Below are calculated values of maximum zone-centre phonon frequency without LO shift, Fermi velocity and mean nearest-neighbour distance for 10 crystals that contain silver. The calculations used PBE in GPAW. Unlike the other columns, the mean atomic mass follows directly from the formula.

```
crystal     structure  mean atomic mass (u)  max. phonon at Γ, no LO shift (cm⁻¹)  mean Fermi velocity (×10⁵ m/s)  mean nearest-neighbour distance (Å)
AgPb        CsCl type                157.53                                  72.2                          10.868                                3.167
Cd2AgRh       Heusler                108.90                                 153.0                           7.019                                2.851
GaAgTeSe       P4/mmm                 96.04                                 151.9                           7.894                                2.850
NiAg3          I4/mmm                 95.58                                 186.5                           5.512                                2.820
AgSe      zinc blende                 93.42                                 147.9                           4.802                                2.581
Zn2CoAg        P4/mmm                 74.39                                 228.2                           4.620                                2.573
LiAg2           P-3m1                 74.23                                 353.9                          10.907                                2.780
Al2AgPd       Heusler                 67.06                                 241.7                          12.418                                2.717
LiAlAg2        P4/mmm                 62.42                                 355.6                          12.126                                2.750
Mg2AgGe         F-43m                 57.28                                 233.3                           8.361                                2.940
```

The mean atomic mass tends to fall as the maximum zone-centre phonon frequency without LO shift rises. Some crystals do not follow this. Compare Cd2AgRh with AgSe. The maximum zone-centre phonon frequency without LO shift of Cd2AgRh is higher, at 153.0 cm⁻¹ versus 147.9 cm⁻¹. Its mean atomic mass, at 108.90 u versus 93.42 u, is higher all the same.

One more exception comes from LiAg2 and Mg2AgGe. Although the maximum zone-centre phonon frequency without LO shift of LiAg2 is higher at 353.9 cm⁻¹, compared with 233.3 cm⁻¹ for Mg2AgGe, the mean atomic mass of LiAg2 is higher at 74.23 u, compared with 57.28 u for Mg2AgGe. The maximum zone-centre phonon frequency without LO shift is highest for LiAlAg2, with 355.6 cm⁻¹. It is lowest for AgPb, with 72.2 cm⁻¹.